Here we look at 9 films with (001) faces. Their density of states near the Fermi level, surface energy and work function were calculated in VASP 6.6.1 with PBEsol, and the table below shows the results.

```
crystal,crystal structure,film,DOS within 0.2 eV of the Fermi level (states/eV per atom),surface energy (J/m²),work function (eV)
SnSb(001),rock salt,15.2 Å,0.519,0.4,4.3
Ge3Sn4(001),C2/m,18.4 Å,0.473,0.4,4.2
Ga2Cu(001),P4/mmm,17.3 Å,0.372,1.1,4.7
Cr3S4(001),C2/m,15.5 Å,0.536,1.5,5.0
MgAl2Cu(001),Cmcm,7.1 Å,0.507,1.6,4.0
ScSi(001),Cmcm,10.9 Å,0.546,1.6,3.7
AlCo(001),C2/m,7.8 Å,0.841,2.2,4.4
FeCo3(001),C2/c,4.0 Å,1.307,2.5,5.1
Nb2WMo2(001),C2/m,8.2 Å,1.031,3.4,3.9
```

Crystals with a higher density of states near the Fermi level tend to have a higher surface energy as well. You can see an exception in SnSb(001) and Ga2Cu(001): SnSb(001) has the higher density of states near the Fermi level of the two, 0.519 states/eV per atom compared with 0.372 states/eV per atom, and still its surface energy (0.4 J/m²) is lower than that of Ga2Cu(001) (1.1 J/m²).